Below are effective electron mass and band gap for 8 crystals of three elements, as obtained from calculations with WC in SIESTA. All structures were first relaxed with HSE06 and then used as input. The mean atomic mass is not a calculated result. It follows from the chemical formula.

\begin{tabular}{lrrr}
\hline
crystal & mean atomic mass (u) & electron mass (mₑ) & band gap (eV) \\
\hline
GaAgO2 (R-3m) & 52.40 & 0.3 & 0.63 \\
CdSiP2 (I-42d) & 50.61 & 0.3 & 1.28 \\
VTlF8 (Amm2) & 40.73 & 0.5 & 1.61 \\
BaTiO3 (Amm2) & 46.64 & 0.8 & 2.32 \\
Ba3Lu2O6 (I4/mmm) & 77.99 & 1.1 & 2.40 \\
ZnSnO3 (R3c) & 46.42 & 0.2 & 1.36 \\
NaTaO3 (R3c) & 50.39 & 0.5 & 2.72 \\
LiTaO3 (R3c) & 47.18 & 1.0 & 3.73 \\
\hline
\end{tabular}

A larger effective electron mass mostly goes with a larger band gap in this table. GaAgO2 and ZnSnO3 do not follow this tendency. GaAgO2 has the larger effective electron mass (0.3 mₑ against 0.2 mₑ), but its band gap is smaller (0.63 eV against 1.36 eV). The largest band gap in the table belongs to LiTaO3 (3.73 eV), the smallest to GaAgO2 (0.63 eV).